Calculated distance to the site's neighbours and change in volume per atom of point defects in crystals that contain cadmium

Below are the distance to the site's neighbours and change in volume per atom of 10 point defects in crystals that contain cadmium. All values come from rSCAN calculations run in VASP 6.6.1.

```
crystal,crystal structure,defect,mean distance to neighbours (Å),change in volume (%)
CdS,rock salt,25% Sb,2.7641,4.08
Cd6SnSb,P4/mmm,16.7% Pb,3.2777,3.97
Cd4Te3Se,P-43m,"I-doped, cell of 32 atoms",3.1151,3.00
MgZn3Cd2O6,P3m1,"Ag-doped, cell of 36 atoms",2.2391,1.65
MgCd6Te6Se,Cm,8.33% In,2.8586,1.26
CdSe,wurtzite,"S-doped, cell of 36 atoms",2.5651,-0.71
ZnCdTe2,P3m1,"Se-doped, cell of 36 atoms",2.6188,-1.14
CdAg,CsCl type,25% Li,2.8888,-1.17
Cd,hcp,6.25% Al,2.9428,-1.72
Cd3HgTe3S,P3m1,16.7% P,2.5830,-4.13
```

The change in volume per atom is largest for CdS with 25% Sb (4.08 %) and smallest for Cd3HgTe3S with 16.7% P (−4.13 %). We see no clear link between the distance to the site's neighbours and the change in volume per atom for these crystals. A good pair to compare is S-doped CdSe and Cd3HgTe3S with 16.7% P. Their distances to the site's neighbours are close, at 2.5651 Å and 2.5830 Å, while their changes in volume per atom are well apart, at −0.71 % and −4.13 %.